Here are maximum gap near the Fermi level and maximum atomic spin moment for 11 point defects in crystals that contain oxygen. All values come from B3LYP calculations run in the unnamed code. Structures come from an earlier relaxation with PBE.

```
crystal       crystal structure                                      defect  max. gap near the Fermi level (eV)  max. spin moment of an atom (μB)
Mg2SiGeO6                    R3                  Ga-doped, cell of 40 atoms                               5.427                              0.10
ZrHfGe2O8                   I-4                  Bi-doped, cell of 24 atoms                               2.509                              0.17
MgZn2O3                    P3m1                  Au-doped, cell of 36 atoms                               1.636                              0.35
Ga3InO6                      R3  Ga vacancy (site 1 of 3), cell of 39 atoms                               1.601                              0.54
MgGeO3                     C2/m                Mg vacancy, cell of 29 atoms                               2.817                              0.62
NbVZnCdO7                    P1                  Bi-doped, cell of 44 atoms                               2.569                              0.63
LuYAl2O6                   Imm2                Lu vacancy, cell of 39 atoms                               5.088                              0.67
HfTiO4                       Cm  Hf vacancy (site 2 of 2), cell of 35 atoms                               2.089                              0.71
La4Ti5Te3O24                 P1  Ti vacancy (site 1 of 5), cell of 35 atoms                               1.484                              0.74
MgCoO2                   Pmn2_1         Co-on-Mg antisite, cell of 32 atoms                               3.070                              2.49
La2AlFeO6                   R-3         Fe-on-La antisite, cell of 40 atoms                               3.084                              4.01
```

Of all crystals in the table, Ga-doped Mg2SiGeO6 has the largest maximum gap near the Fermi level (5.427 eV) and the Ti vacancy in La4Ti5Te3O24 the smallest maximum gap near the Fermi level (1.484 eV). Knowing the maximum gap near the Fermi level here doesn't tell you much about the maximum atomic spin moment.